In a series of tblite 0.8.0 calculations with GFN1-xTB, the maximum gap near the Fermi level and distance to the site's neighbours were determined for 15 point defects in crystals that contain selenium, and the table summarizes the outcome.

| crystal | crystal structure | defect | max. gap near the Fermi level (eV) | mean distance to neighbours (Å) |
|---|---|---|---|---|
| WMoSe4 | P-6m2 | Bi-doped, +2.4% biaxial strain in the (0001) plane, cell of 24 atoms | 0.2 | 2.6470 |
| WSeS | P-6m2 | P-doped, cell of 36 atoms | 0.3 | 2.4607 |
| WMoSeS3 | P3m1 | V-doped, cell of 24 atoms | 0.4 | 2.3799 |
| Mo4SeS7 | Pm | 14.3% As | 0.5 | 2.6263 |
| W2SeS3 | P3m1 | V-doped, +1% biaxial strain in the (0001) plane, cell of 24 atoms | 0.6 | 2.3832 |
| ZrSe2 | – | Bi-doped, sheet, cell of 36 atoms | 0.7 | 2.8437 |
| WMoSe2S2 | P-6m2 | V-doped, cell of 24 atoms | 0.7 | 2.4222 |
| PtSe2 | – | I-doped, sheet, cell of 36 atoms | 0.9 | 2.9093 |
| MoSe2 | R3m | P-doped, −0.75% biaxial strain in the (0001) plane, cell of 36 atoms | 0.9 | 2.5130 |
| PtSeS | – | N-doped, sheet, cell of 36 atoms | 1.0 | 2.1186 |
| MoSeS | – | 25% P, sheet | 1.0 | 2.4709 |
| Mo2SeS3 | – | 16.7% P, sheet | 1.1 | 2.4732 |
| W3Se2S4 | – | 25% Sb, sheet | 1.1 | 2.7175 |
| WMo2Se6 | Cm | S-doped, cell of 27 atoms | 1.2 | 2.4338 |
| WSe2 | – | 8.33% Nb, sheet | 1.6 | 2.5234 |

The calculated distance to the site's neighbours reaches its largest value for I-doped PtSe2, namely 2.9093 Å, and its smallest for N-doped PtSeS, namely 2.1186 Å. Across this table, the distance to the site's neighbours and the maximum gap near the Fermi level show no clear relation to each other. P-doped WSeS and MoSeS with 25% P have nearly the same distance to the site's neighbours, 2.4607 Å and 2.4709 Å, but clearly different values of maximum gap near the Fermi level, namely 0.3 eV and 1.0 eV.